The table below gives the ionisation energy and mean nearest-neighbour distance of 6 sheets that contain molybdenum. All values come from rSCAN calculations carried out in VASP 6.6.1.

```
crystal,ionisation energy (eV),mean nearest-neighbour distance (Å)
MoSe2,5.610,2.5300
WMoSe2S2,5.739,2.4435
MoSeS,5.868,2.4424
WMoS4,6.064,2.4025
MoS2,6.163,2.4030
WMoSe4,5.493,2.5302
```

- For the mean nearest-neighbour distance, WMoSe4 marks the upper end of the table at 2.5302 Å, and WMoS4 marks the lower end at 2.4025 Å.
- As a rule, though not without exception, the crystals with the larger mean nearest-neighbour distance show the lower ionisation energy.
- MoS2 and WMoS4 depart from the trend. With a mean nearest-neighbour distance of 2.4030 Å, MoS2 exceeds WMoS4 (2.4025 Å), yet the ionisation energy of MoS2, 6.163 eV, is higher than that of WMoS4, 6.064 eV.